Calculated density, volume per atom and net spin moment per atom of crystals of space group Immm

For 8 crystals of space group Immm, the density, volume per atom and net spin moment per atom were calculated with PBEsol using Quantum ESPRESSO 7.5. The results are given in the table. Mean atomic masses were computed from the formula of each crystal and are not results of the calculations.

```
crystal	density (g/cm³)	volume per atom (Å³)	mean atomic mass (u)	net moment per atom (μB)
Hf3Ti3Cr2N8	9.24	10.06	55.9	0.31
AlFeF5	3.60	11.70	25.4	0.57
K5NaMnCl8	2.09	29.50	37.1	0.33
Mn2CrSe3	6.11	18.06	66.5	2.12
MnAlF5	3.45	12.15	25.3	0.71
Nb2VRuO8	5.91	10.91	38.8	0.04
Ca2CoO3	4.38	11.81	31.2	0.18
Zr2Ti2CrN5	6.45	10.30	40.0	0.27
```

K5NaMnCl8 has the largest volume per atom of all entries, 29.50 Å³, while Hf3Ti3Cr2N8 has the smallest volume per atom, 10.06 Å³. In general, the volume per atom is smaller where the density is higher. An exception is Mn2CrSe3: its density is higher than that of AlFeF5 (6.11 g/cm³ against 3.60 g/cm³), yet its volume per atom is larger (18.06 Å³ against 11.70 Å³). The higher density of Mn2CrSe3 relative to AlFeF5 despite its larger volume per atom is explained by the mean atomic mass: 66.5 u for Mn2CrSe3 and 25.4 u for AlFeF5. The mean volume per atom is 19.90 Å³ over the 3 entries that contain manganese and 10.96 Å³ over all other entries.